## Mean nearest-neighbour distance, formation energy and band gap of crystals that contain oxygen

Each row is one of 15 crystals that contain oxygen. The columns give the mean nearest-neighbour distance, formation energy and band gap. These are calculated values (PBEsol, VASP).

```
crystal     structure  mean nearest-neighbour distance (Å)  formation energy (eV/atom)  band gap (eV)
ZrTiCoNiO6         R3                               1.9701                      −2.203          0.244
KSn2BiO6         Amm2                               2.1325                      −1.627          1.257
SiSn3O8         P-4m2                               1.7867                      −1.627          2.079
Al5In3O12          P1                               1.9214                      −2.511          2.862
NbInO4          P-4m2                               2.0192                      −2.250          1.996
CaAlSnBO6          R3                               1.6817                      −2.459          3.014
MgCu3O4         Pm-3m                               2.0915                      −1.112          0.000
LaIn2PO6        P-3m1                               2.1530                      −1.709          0.836
Hf4ZnCdO10       Amm2                               2.0187                      −3.010          3.558
MgCdSn4O6        P3m1                               2.1778                      −1.216          0.000
SiO2             Pccn                               1.6159                      −2.873          5.549
GeO2             Ima2                               1.7450                      −1.681          3.606
Ca2ScTaO6      P4/mmm                               2.1017                      −3.152          1.929
ScAgPt3O8         R3m                               2.0451                      −1.078          1.133
Cu2SnO3          Imm2                               1.9777                      −0.805          0.000
```

Crystals with a larger band gap tend to have a lower formation energy. The trend is not strict. For GeO2 the band gap is 3.606 eV, for Ca2ScTaO6 it is 1.929 eV. So GeO2 has the larger band gap. But the formation energy of GeO2 (−1.681 eV/atom) is higher than that of Ca2ScTaO6 (−3.152 eV/atom). Likewise, SiSn3O8 does not follow the trend when set against ZrTiCoNiO6. Its band gap is larger (2.079 eV versus 0.244 eV). But its formation energy is higher (−1.627 eV/atom versus −2.203 eV/atom). For Hf4ZnCdO10 and GeO2, the band gap is close: 3.558 eV versus 3.606 eV. The formation energy is not close: −3.010 eV/atom versus −1.681 eV/atom.